For 8 crystals of space group P3m1, the table gives the volume per atom and elastic constant C11 that VASP yields at the PBEsol level.

```
crystal	volume per atom (Å³)	C11 (GPa)
GaInBi2	34.759	61.44
HgPb2TeS2	30.112	64.73
CdHg3TeS3	27.465	73.24
Hg2SeS	27.250	75.16
MgSnPbSe3	25.157	91.00
Al2BSb2As	23.957	85.90
Ga5InAs6	23.604	119.36
Al2InP2N	18.459	165.85
```

Crystals with a larger volume per atom mostly have a lower elastic constant C11. One exception involves MgSnPbSe3 and Al2BSb2As. The volume per atom of MgSnPbSe3 is larger (25.157 Å³ against 23.957 Å³), but its elastic constant C11 is higher (91.00 GPa against 85.90 GPa). At 165.85 GPa, the elastic constant C11 of Al2InP2N exceeds that of every other crystal here, and at 61.44 GPa, the elastic constant C11 of GaInBi2 falls below all the rest.